## Crystals of space group P6/mmm: density and volume per atom

For 10 crystals of space group P6/mmm we calculated the density and volume per atom with PBE in VASP, and the table collects those values. The mean atomic mass isn't something we calculated. It follows directly from the formula.

```
crystal	density (g/cm³)	mean atomic mass (u)	volume per atom (Å³)
ScAl3N3	2.3	24	17.54
ScAl4	2.4	31	20.77
Ca2Ge3N	4.0	52	21.64
MgPtS3	4.4	63	24.09
Zr3MoGe	5.3	88	27.67
Y2Fe	5.6	78	23.27
Hf2B3	7.8	78	16.56
Sc2Re	8.3	92	18.31
W2I	13.7	165	19.92
Ta2Ru	15.2	154	16.84
```

The density spans from 2.3 g/cm³ for ScAl3N3 up to 15.2 g/cm³ for Ta2Ru. Now compare density with mean atomic mass: crystals with a higher density mostly have a higher mean atomic mass too. If you compare Hf2B3 with Zr3MoGe, it goes against the trend. Hf2B3 has the higher density (7.8 g/cm³ against 5.3 g/cm³), and still its mean atomic mass (78 u) is lower than that of Zr3MoGe (88 u). Although the atoms of Zr3MoGe are heavier, it is the less dense of the two. The reason is that they take up more room: 27.67 Å³ per atom against 16.56 Å³ for Hf2B3, and density is mean atomic mass divided by volume per atom.